Point defects in crystals that contain indium: change in volume per atom and distance to the site's neighbours

The table below lists the change in volume per atom and distance to the site's neighbours of 13 point defects in crystals that contain indium, all calculated with r2SCAN in the unnamed plane-wave code.

| crystal | crystal structure | defect | change in volume (%) | mean distance to neighbours (Å) |
|---|---|---|---|---|
| InAg3 | Cu3Au type | Cu-doped, cell of 32 atoms | -0.967 | 2.906 |
| Ti3In | P6_3/mmc | Ga-doped, cell of 24 atoms | -1.637 | 2.873 |
| AlIn5As6 | Cm | Pb-doped, cell of 48 atoms | 1.143 | 2.763 |
| In3P2N | P3m1 | S-doped, cell of 24 atoms | 4.613 | 2.686 |
| InN | zinc blende | Se-doped, cell of 32 atoms | 4.383 | 2.591 |
| AlGa3In2As6 | P3m1 | Ge-doped, cell of 48 atoms | 0.568 | 2.536 |
| InCd2AgS4 | I-42m | Ti-doped, cell of 40 atoms | -0.772 | 2.364 |
| Y2Sc2In3N7 | Imm2 | 7.14% C | 0.865 | 2.362 |
| AlIn3P3N | Amm2 | 25% Ge | 0.418 | 2.329 |
| CuInS2 | I-42d | 10% Ga | -1.292 | 2.316 |
| Sc3InN | Pm-3m | O-doped, cell of 40 atoms | -0.153 | 2.251 |
| GaIn2N3 | P3m1 | 25% Mg | -2.672 | 2.099 |
| InGaZnO4 | R3m | Fe-doped, cell of 49 atoms | 0.262 | 1.960 |

Looking at the change in volume per atom, the two ends of the range are S-doped In3P2N at 4.613 % and GaIn2N3 with 25% Mg at -2.672 %. In this table there is no clear relationship between the distance to the site's neighbours and the change in volume per atom.